For this sheet I ran PET-OMAD-S calculations in UPET 0.3.1 on 13 crystals of space group I4/mmm. The table gives the resulting basal-plane thermal expansion coefficient at 300 K, bulk modulus, elastic constant C33 and density.

| crystal | basal-plane thermal expansion coefficient at 300 K (×10⁻⁶/K) | bulk modulus (GPa) | C33 (GPa) | density (g/cm³) |
|---|---|---|---|---|
| MoSi2 | 7.3 | 200.86 | 473 | 6.342 |
| WMo2 | 5.3 | 272.50 | 437 | 13.459 |
| Sc2AlN3 | 13.3 | 207.96 | 397 | 4.259 |
| Sc3InN4 | 9.3 | 195.26 | 352 | 5.514 |
| TaAl3 | 14.5 | 122.51 | 269 | 6.978 |
| VAl3 | 13.4 | 115.67 | 248 | 3.804 |
| ScAg2 | 12.1 | 98.09 | 176 | 8.023 |
| Na2HgO2 | 27.2 | 44.89 | 171 | 5.991 |
| YAg2 | 13.7 | 83.42 | 149 | 8.237 |
| Al3Ag | 31.0 | 84.09 | 139 | 4.781 |
| K2HgO2 | 38.2 | 30.82 | 97 | 4.923 |
| Rb2HgO2 | 36.8 | 27.44 | 75 | 5.597 |
| Cs2HgO2 | 38.9 | 23.92 | 56 | 6.036 |

- The elastic constant C33 and the basal-plane thermal expansion coefficient at 300 K tend to move in opposite directions: where the elastic constant C33 is higher, the basal-plane thermal expansion coefficient at 300 K is mostly smaller.
- One counterexample is TaAl3 compared with ScAg2. Its elastic constant C33 is higher (269 GPa versus 176 GPa), while its basal-plane thermal expansion coefficient at 300 K is larger (14.5 ×10⁻⁶/K versus 12.1 ×10⁻⁶/K).
- In this table Cs2HgO2 has the largest basal-plane thermal expansion coefficient at 300 K, 38.9 ×10⁻⁶/K, and WMo2 the smallest, 5.3 ×10⁻⁶/K.